**Crystals with the bcc structure and their volume per atom and density**

For 9 crystals with the bcc structure, the table gives the volume per atom and density. These values come from calculations with SCAN, carried out in VASP.

| crystal | volume per atom (Å³) | density (g/cm³) |
|---|---|---|
| Pt | 15.0 | 21.6 |
| W | 15.7 | 19.5 |
| Mn | 10.5 | 8.7 |
| Nb | 18.2 | 8.5 |
| Cr | 11.1 | 7.8 |
| Sn | 26.6 | 7.4 |
| La | 37.8 | 6.1 |
| Cs | 118.1 | 1.9 |
| Na | 37.5 | 1.0 |

If we compare the density with the volume per atom, the one generally rises as the other falls, though not in every case. One exception is Pt compared with Mn. Although the density of Pt is higher, at 21.6 g/cm³ against 8.7 g/cm³, its volume per atom of 15.0 Å³ is larger than the 10.5 Å³ of Mn. Density is the mean atomic mass over the volume per atom. For Pt the volume per atom is larger than for Mn, but the mean atomic mass is larger still, 195.08 u against 54.94 u, and so Pt ends up denser. The largest volume per atom in the table belongs to Cs, at 118.1 Å³, and the smallest to Mn, at 10.5 Å³.